Formation energy, mean nearest-neighbour distance, band gap and density of crystals of space group I-4 that contain oxygen from calculation

For 13 crystals of space group I-4 that contain oxygen, the formation energy, mean nearest-neighbour distance, band gap and density were calculated with r2SCAN using the unnamed plane-wave code and are given below.

| crystal | formation energy (eV/atom) | mean nearest-neighbour distance (Å) | band gap (eV) | density (g/cm³) |
|---|---|---|---|---|
| AlAsO4 | -2.1656 | 1.6862 | 5.4 | 2.82 |
| Zr2GeSnO8 | -2.7673 | 1.9221 | 4.3 | 6.31 |
| ZrHf2TiO8 | -3.6402 | 1.9737 | 3.9 | 7.88 |
| ZrHfTi2O8 | -3.5372 | 1.8940 | 3.7 | 6.39 |
| LiAgB2O4 | -1.9644 | 1.6778 | 3.2 | 4.89 |
| HfTiGe2O8 | -2.6294 | 1.8196 | 3.0 | 6.99 |
| Zn4SiGeO8 | -1.9863 | 1.7707 | 3.0 | 4.98 |
| ScTaVAlO8 | -2.9828 | 1.8429 | 2.6 | 5.88 |
| AgGeBO4 | -1.6964 | 1.6408 | 2.3 | 5.08 |
| YV2GaO8 | -2.6568 | 1.7982 | 2.3 | 4.98 |
| BaSrAgSbO6 | -1.9039 | 2.1357 | 1.1 | 6.52 |
| Hf2NbVO8 | -3.2555 | 1.9521 | 0.9 | 8.11 |
| Zr2NbVO8 | -3.2369 | 1.9535 | 0.9 | 5.79 |

The density ranges from 2.82 g/cm³ for AlAsO4 to 8.11 g/cm³ for Hf2NbVO8. Crystals with a larger mean nearest-neighbour distance mostly have a higher density as well.

Zr2NbVO8 does not follow this tendency: its mean nearest-neighbour distance is larger than that of HfTiGe2O8 (1.9535 Å compared with 1.8196 Å), yet its density is lower (5.79 g/cm³ compared with 6.99 g/cm³). Although the mean nearest-neighbour distance of Hf2NbVO8 (1.9521 Å) is close to that of Zr2NbVO8 (1.9535 Å), their density differs clearly: 8.11 g/cm³ against 5.79 g/cm³. Of the crystals in the table, 4 contain hafnium. Their mean density is 7.34 g/cm³, while the others average 5.25 g/cm³.